Using LDA (VWN) in FLEUR MaX-R8.1, I worked out the density of states near the Fermi level, Fermi velocity and net spin moment per atom for 12 crystals that contain aluminium, and these calculated values make up the table below. Prior to the calculations reported here, each structure was relaxed with PBEsol. The mean atomic mass is fixed by the formula, so it is not one of the calculated results.

| crystal | structure | DOS within 0.2 eV of the Fermi level (states/eV per atom) | mean Fermi velocity (×10⁵ m/s) | net moment per atom (μB) | mean atomic mass (u) |
|---|---|---|---|---|---|
| AlCoCuRu | P4mm | 1.304 | 2.43 | 0.31 | 62.63 |
| MnAl | CsCl type | 1.093 | 2.65 | 0.90 | 40.96 |
| AlFe | CsCl type | 1.089 | 3.22 | 0.33 | 41.41 |
| AlFe3 | Fm-3m | 1.035 | 2.06 | 1.36 | 48.63 |
| AlCo | R-3m | 1.004 | 3.31 | 0.18 | 42.96 |
| AlCoCu | P3m1 | 0.901 | 2.58 | 0.26 | 49.82 |
| TiAlCoRh | Pmmm | 0.840 | 2.60 | 0.06 | 59.17 |
| TaAlCoRu | Pmmm | 0.749 | 2.98 | 0.12 | 91.98 |
| AlCo | WC type | 0.721 | 4.19 | 0.26 | 42.96 |
| TiAlCoIr | Pmmm | 0.659 | 2.89 | 0.16 | 81.50 |
| MnAl3 | Cu3Au type | 0.574 | 4.04 | 0.47 | 33.97 |
| Al2CoPt | P4/mmm | 0.514 | 4.32 | 0.14 | 76.99 |

The data suggest that the mean atomic mass tends to decrease as the net spin moment per atom increases, even if not every crystal follows this. AlCoCuRu goes against this. Its net spin moment per atom is larger than that of AlCo (R-3m) (0.31 μB against 0.18 μB), yet its mean atomic mass is higher (62.63 u against 42.96 u).